Data set: transverse speed of sound, bulk modulus and Young's modulus of crystals of four elements

The data set covers 11 crystals of four elements. Their transverse speed of sound, bulk modulus and Young's modulus are computed values, from MACE-MPA-0 calculations run in MACE.

```
crystal             transverse speed of sound (km/s)  bulk modulus (GPa)  Young's modulus (GPa)
TaMo2Si5Ge (Cm)                                 4.44               219.4                  369.4
AlB2AsP2 (P3m1)                                 3.83                98.9                  128.7
Mg6ZnCdS8 (P-1)                                 3.47                70.8                  101.3
Mg2ZnCdO4 (C2)                                  3.45               142.8                  172.6
TiSiPb2O6 (Fm-3m)                               3.25               187.4                  230.0
CaHf2PbO6 (P4/mmm)                              3.18               169.8                  215.1
Al3NiCuRu (Amm2)                                3.11               146.2                  160.9
MnFe2Ni7Pt2 (Pmmm)                              3.05               208.1                  263.7
BaBiAsO6 (P312)                                 2.38                80.7                   87.7
TiSiSnO6 (P1)                                   2.12                22.5                   35.3
Cs2GaAuI6 (P4/mmm)                              1.24                17.3                   20.6
```

The highest Young's modulus in the table belongs to TaMo2Si5Ge (369.4 GPa), and the lowest to Cs2GaAuI6 (20.6 GPa). There is a broad tendency for a higher bulk modulus to go with a higher Young's modulus. Al3NiCuRu and Mg2ZnCdO4 go against this tendency. The bulk modulus of Al3NiCuRu is higher (146.2 GPa compared with 142.8 GPa), but its Young's modulus, at 160.9 GPa, is lower than the 172.6 GPa of Mg2ZnCdO4.